# Record of band gap, density and mean nearest-neighbour distance for crystals of space group Cmc2_1

Below: band gap, density and mean nearest-neighbour distance for 17 crystals of space group Cmc2_1, as calculated with LDA in CP2K. Unlike the other columns, the mean atomic mass followed directly from the formula.

| crystal | band gap (eV) | density (g/cm³) | mean nearest-neighbour distance (Å) | mean atomic mass (u) |
|---|---|---|---|---|
| Al2O3 | 4.32 | 2.653 | 1.7112 | 20.4 |
| MgZrTiO5 | 3.34 | 4.178 | 1.9323 | 30.4 |
| Na2GeO3 | 3.18 | 3.510 | 1.8963 | 27.8 |
| AlGa2N3 | 2.82 | 5.312 | 1.8929 | 34.7 |
| Ti2N2O | 2.08 | 2.933 | 1.8274 | 27.9 |
| Zn2CdS3 | 1.60 | 4.596 | 2.3357 | 56.6 |
| Ga3AsN2 | 1.36 | 6.127 | 2.0378 | 52.0 |
| ZnCd2S3 | 1.21 | 4.789 | 2.3712 | 64.4 |
| Cd3TeS2 | 0.82 | 5.402 | 2.5621 | 88.2 |
| GaIn2N3 | 0.38 | 6.861 | 2.0097 | 56.9 |
| Si5Ge | 0.37 | 2.757 | 2.3319 | 35.5 |
| GaInTe3 | 0.33 | 6.096 | 2.6651 | 113.5 |
| Si5Sn | 0.26 | 3.129 | 2.3611 | 43.2 |
| ZrGeTe4 | 0.15 | 6.574 | 2.7288 | 112.4 |
| Si5C | 0.00 | 2.450 | 2.0549 | 25.4 |
| ZrTe2 | 0.00 | 6.562 | 2.8622 | 115.5 |
| GeSnTe4 | 0.00 | 6.580 | 2.7901 | 117.0 |

Crystals with a larger mean nearest-neighbour distance mostly had a higher mean atomic mass as well. One case ran the other way: Si5C, with the larger mean nearest-neighbour distance (2.0549 Å against 1.8929 Å for AlGa2N3), had a mean atomic mass of 25.4 u, lower than the 34.7 u of AlGa2N3.

Another exception was found for Si5Ge and GaIn2N3. Si5Ge showed a larger mean nearest-neighbour distance than GaIn2N3, 2.3319 Å against 2.0097 Å, while its mean atomic mass was lower, 35.5 u against 56.9 u. At the top of the range for mean nearest-neighbour distance stood ZrTe2 with 2.8622 Å, and at the bottom stood Al2O3 with 1.7112 Å.

LDA usually underestimates band gaps compared with measurement.